# Calculated formation energy, density and mean nearest-neighbour distance for crystals that contain lanthanum

For 10 crystals that contain lanthanum, formation energy, density and mean nearest-neighbour distance were calculated with PBEsol using VASP. The results are listed below.

| crystal | structure | formation energy (eV/atom) | density (g/cm³) | mean nearest-neighbour distance (Å) |
|---|---|---|---|---|
| KLaSn2S6 | P4/mmm | -0.89 | 4.1 | 2.685 |
| LaAlSe3 | I-4m2 | -1.26 | 4.6 | 2.632 |
| CaLa2HfZn4 | R-3m | -0.16 | 7.0 | 2.972 |
| Ba2LaAsO6 | Fm-3m | -2.64 | 6.6 | 2.135 |
| La2Ag17 | R-3m | -0.09 | 9.7 | 2.808 |
| SrLaCuO4 | Cmcm | -2.35 | 6.5 | 2.094 |
| LaRu4As12 | Im-3 | -0.52 | 7.8 | 2.483 |
| Li6LaSc | R-3m | 0.24 | 2.1 | 2.881 |
| LiLaSb2 | P4/nmm | -0.93 | 6.3 | 2.976 |
| LaTaO4 | C2/m | -3.22 | 6.4 | 1.999 |

At the top of the formation energy range is Li6LaSc with 0.24 eV/atom. At the bottom is LaTaO4 with -3.22 eV/atom. In most pairs of crystals, the one with the higher formation energy also has the larger mean nearest-neighbour distance. La2Ag17 and LiLaSb2 do not fit this pattern. Formation energy is higher for La2Ag17 (-0.09 eV/atom against -0.93 eV/atom), while its mean nearest-neighbour distance is smaller (2.808 Å against 2.976 Å). The 3 entries that contain oxygen have an average formation energy of -2.74 eV/atom, compared with -0.52 eV/atom for all other entries.